# Calculated maximum atomic spin moment and band gap on the k-point mesh of crystals of four elements

Using r2SCAN in VASP 6.6.1, maximum atomic spin moment and band gap on the k-point mesh were calculated for 6 crystals of four elements, and the table gives the results. All structures come from an earlier relaxation with PBE+U, a different method. Gaps under 0.1 eV are given as zero.

| crystal | max. spin moment of an atom (μB) | gap on the k-point mesh (eV) |
|---|---|---|
| MgZr2MnO6 (R3) | 4.5 | 3.2 |
| Cs2Li3FeO4 (Ibam) | 3.9 | 1.8 |
| Li3CoAs2O8 (P2_1/c) | 1.9 | 1.0 |
| Sr2FeWO6 (P2_1/c) | 3.7 | 0.4 |
| CaVSnO5 (C2/c) | 1.0 | 0.3 |
| K4NiCu3F12 (Im-3m) | 1.7 | 0.0 |

The maximum atomic spin moment and the band gap on the k-point mesh tend to rise together: a crystal whose maximum atomic spin moment is larger usually has a larger band gap on the k-point mesh. Sr2FeWO6 runs against this: its maximum atomic spin moment is larger than that of Li3CoAs2O8 (3.7 μB against 1.9 μB), yet its band gap on the k-point mesh, 0.4 eV, is smaller than the 1.0 eV of Li3CoAs2O8.